In this exercise we look at 8 crystals that contain germanium. Their mean nearest-neighbour distance and density were calculated with SCAN, using GPAW 26.7.0, and are listed in the table. The mean atomic mass is not a result of the calculations. It follows directly from the formula.

| crystal | structure | mean nearest-neighbour distance (Å) | mean atomic mass (u) | density (g/cm³) |
|---|---|---|---|---|
| GeO2 | P4_12_12 | 1.7559 | 34.88 | 4.0 |
| Si3Ge | Fmm2 | 2.3597 | 39.22 | 3.0 |
| SiGe | wurtzite | 2.3957 | 50.36 | 3.9 |
| CoGe2 | fluorite | 2.4140 | 68.06 | 7.8 |
| SiGe5 | P-3m1 | 2.4267 | 65.21 | 4.9 |
| Pd2PtIrGe4 | Pm | 2.4467 | 111.33 | 11.8 |
| LiGaGe | half-Heusler | 2.5819 | 49.76 | 4.7 |
| WSiGe | Cmcm | 2.6053 | 94.85 | 11.2 |

In most cases, a crystal with a higher density also has a larger mean nearest-neighbour distance. The tendency does not hold for CoGe2 and LiGaGe: CoGe2 has the higher density, 7.8 g/cm³ against 4.7 g/cm³, but a smaller mean nearest-neighbour distance, 2.4140 Å against 2.5819 Å.